Crystals of three elements, calculated elastic constant C11, formation energy and elastic constant C44

Values of elastic constant C11, formation energy and elastic constant C44 for 17 crystals of three elements are given below. They were calculated with UPET at the PET-MAD-S 1.6 level.

| crystal | C11 (GPa) | formation energy (eV/atom) | C44 (GPa) |
|---|---|---|---|
| RbTe2Se6 (R-3m) | 29 | −0.0804 | 2.98 |
| Y4Sb2Te3 (P-43m) | 27 | −0.9940 | 3.06 |
| Cu2NF (P-4m2) | 129 | −0.2271 | 3.33 |
| LiIn2Ge (Heusler) | 33 | −0.0020 | 10.40 |
| LaGaRu (P4/nmm) | 125 | −0.5984 | 15.34 |
| Al4Sb3As (P3m1) | 97 | −0.3115 | 24.56 |
| CdPbS2 (R-3m) | 97 | −0.7178 | 29.05 |
| In5AsN4 (R3m) | 167 | −0.0414 | 34.77 |
| Sc4Te2Se (R-3m) | 113 | −1.1980 | 37.83 |
| ScIn5N6 (P31m) | 215 | −0.4097 | 49.41 |
| BeGeAs2 (I-42d) | 119 | −0.2358 | 63.52 |
| LiCuH2 (P4/mmm) | 152 | −0.1341 | 66.35 |
| W4MoN5 (P-6m2) | 529 | −0.2424 | 83.78 |
| GaIr2Sb (P-6m2) | 196 | −0.2377 | 102.85 |
| Hf4CN3 (Pm-3m) | 552 | −1.7558 | 118.32 |
| TaSi7C8 (R3m) | 442 | −0.2591 | 120.88 |
| Ti2MoN3 (P-3m1) | 438 | −1.4106 | 189.79 |

The highest elastic constant C11 is found for Hf4CN3, with 552 GPa. The lowest is found for Y4Sb2Te3, with 27 GPa. Crystals with a higher elastic constant C44 mostly have a higher elastic constant C11 as well. The tendency does not hold for CdPbS2 and Cu2NF. Here CdPbS2 has the higher elastic constant C44, 29.05 GPa against 3.33 GPa, but a lower elastic constant C11, 97 GPa against 129 GPa. The same happens for BeGeAs2 and In5AsN4. Of the two, BeGeAs2 has the higher elastic constant C44 (63.52 GPa vs. 34.77 GPa). Its elastic constant C11 is still lower (119 GPa vs. 167 GPa). Of the crystals listed, 6 contain nitrogen. Their mean elastic constant C11 is 338 GPa, against 130 GPa for the others.